Here are 6 crystals that contain germanium. The columns show density of states near the Fermi level and net spin moment per atom. These are calculated values. The method is SCAN, and the program is VASP. The mean atomic mass is known from the formula alone. The calculations do not produce it.

```
crystal	structure	mean atomic mass (u)	DOS within 0.2 eV of the Fermi level (states/eV per atom)	net moment per atom (μB)
LaCrGe3	P6_3/mmc	82	0.4	0.348
CdCo2Ge	Heusler	76	0.6	0.473
VGe3	Pm-3n	67	0.5	0.503
CoGe	CsCl type	66	0.3	0.466
Fe3Ge	Cu3Au type	60	0.4	1.927
Mn3Ge	Cu3Au type	59	0.8	1.770
```

There is an inverse trend here. Where the net spin moment per atom is larger, the mean atomic mass is mostly lower. Not every pair fits. CdCo2Ge has the larger net spin moment per atom, 0.473 μB compared with 0.466 μB for CoGe. Its mean atomic mass, 76 u, is higher than the 66 u of CoGe. The top value of the net spin moment per atom belongs to Fe3Ge: 1.927 μB. The bottom value belongs to LaCrGe3: 0.348 μB.